### Crystals that contain carbon: calculated Poisson's ratio, longitudinal speed of sound and elastic constant C12

The Poisson's ratio, longitudinal speed of sound and elastic constant C12 shown in the table for 6 crystals that contain carbon are not measured but computed, using LAK as implemented in VASP.

| crystal | structure | Poisson's ratio | longitudinal speed of sound (km/s) | C12 (GPa) |
|---|---|---|---|---|
| HfSiC2 | P-4m2 | 0.34 | 5.9 | 58.6 |
| SnC | zinc blende | 0.21 | 6.3 | 91.5 |
| HfC | rock salt | 0.19 | 6.4 | 111.1 |
| TaC | rock salt | 0.22 | 6.7 | 130.6 |
| SnC7 | P-43m | 0.20 | 10.2 | 142.5 |
| SiC | zinc blende | 0.14 | 12.5 | 120.5 |

SnC7 stands out with an elastic constant C12 of 142.5 GPa, the highest in the table, while the elastic constant C12 of HfSiC2, at 58.6 GPa, is the lowest. The table suggests that the elastic constant C12 follows the longitudinal speed of sound in the same direction, so that a higher longitudinal speed of sound generally goes along with a higher elastic constant C12. Compare SiC with TaC: SiC has the higher longitudinal speed of sound, 12.5 km/s against 6.7 km/s, while its elastic constant C12 of 120.5 GPa is lower than the 130.6 GPa of TaC.